For 8 crystals of space group Pbca that contain oxygen, the table lists lattice parameter b and lattice parameter c. These are calculated values, obtained with PBEsol in VASP 6.6.1.

```
crystal   b (Å)  c (Å)
ZnSeO3   11.973  7.251
WO2       9.841  5.675
SnO2      9.666  5.761
NbO2      9.333  5.676
TiO2      9.173  5.443
VO2       8.927  5.314
GeO2      8.825  5.321
SiO2      8.305  5.001
```

The lattice parameter c is largest for ZnSeO3, at 7.251 Å, and smallest for SiO2, at 5.001 Å. The table suggests that the lattice parameter c tends to be larger in crystals whose lattice parameter b is larger, at least as a rule.

The trend breaks down for WO2 and SnO2. Although WO2 has the larger lattice parameter b of the two (9.841 Å and 9.666 Å), its lattice parameter c is smaller than that of SnO2 (5.675 Å and 5.761 Å). Down the group, the lattice parameter c climbs step by step: SiO2 5.001 Å, GeO2 5.321 Å, SnO2 5.761 Å.